Computed mean nearest-neighbour distance, band gap and density for crystals that contain tellurium

Let me start with what is in the table: 14 crystals that contain tellurium and their mean nearest-neighbour distance, band gap and density, each value from an unnamed-code calculation with HSE06.

| crystal | structure | mean nearest-neighbour distance (Å) | band gap (eV) | density (g/cm³) |
|---|---|---|---|---|
| TeO3 | R-3c | 1.9048 | 3.0 | 6.32 |
| Cu2B2Te3S | C2 | 2.1644 | 1.6 | 5.97 |
| Ga3CuP2Te2 | P-4m2 | 2.4597 | 1.1 | 5.15 |
| Al3CuP2Te2 | P-4m2 | 2.4645 | 1.3 | 4.03 |
| Al6Ag2As3PTe4 | Fmm2 | 2.5312 | 1.5 | 4.52 |
| Bi2TeO2 | I4/mmm | 2.5491 | 0.3 | 9.55 |
| Mg5Te4S | I-4m2 | 2.7045 | 3.0 | 3.54 |
| LiAlTe2 | P3m1 | 2.7564 | 1.2 | 4.57 |
| MgTe | wurtzite | 2.7978 | 3.3 | 3.73 |
| TeSe3 | R-3c | 2.8068 | 0.0 | 6.25 |
| In3Ag3Te5Se | Cm | 2.8713 | 0.0 | 7.22 |
| Hf5Te4 | I4/m | 2.9185 | 0.0 | 10.76 |
| MgCdTe2 | P-3m1 | 2.9960 | 0.6 | 5.97 |
| Pb2TeSe | Pmmm | 3.1261 | 0.7 | 8.06 |

Broadly, crystals with a larger band gap have a lower density, though not every pair follows this. Not every pair fits. With 3.0 eV, TeO3 has a larger band gap than LiAlTe2 (1.2 eV), and still its density of 6.32 g/cm³ is higher than that of LiAlTe2, 4.57 g/cm³. The 3 crystals that contain magnesium have a mean band gap of 2.3 eV, and the rest a mean of 1.0 eV.